This table holds band gap and effective electron mass of 10 crystals that contain oxygen, all worked out by calculation in SIESTA 5.4.2 with vdW-DF-cx. Before these calculations, each structure was relaxed using PBEsol.

| crystal | band gap (eV) | electron mass (mₑ) |
|---|---|---|
| SiO2 (P4_12_12) | 5.71 | 0.6 |
| LaScSi2O7 (C2) | 4.71 | 2.1 |
| HfO2 (P2_1/c) | 3.94 | 1.3 |
| ScInO3 (R32) | 2.90 | 0.3 |
| HfSnO4 (P-4m2) | 1.82 | 0.3 |
| Li4PbO4 (Cmcm) | 1.57 | 0.5 |
| HfSi2Ge2Sn3O16 (Pmm2) | 1.55 | 0.3 |
| NaAgH2O2 (Pma2) | 1.38 | 0.6 |
| MnGa2O4 (spinel) | 0.99 | 0.3 |
| BaSn3Pb2O9 (P4/mmm) | 0.93 | 0.2 |

The band gap ranges from 0.93 eV for BaSn3Pb2O9 to 5.71 eV for SiO2. A larger band gap tends to go with a larger effective electron mass, though not in every case. ScInO3 goes against this. Its band gap is larger than that of NaAgH2O2 (2.90 eV against 1.38 eV), yet its effective electron mass is smaller (0.3 mₑ against 0.6 mₑ). Among the crystals, the 3 that contain silicon average 3.99 eV in band gap. The others average 1.93 eV.

Whether every one of these crystals can actually be made is not something these calculations reveal. Some are known only on paper.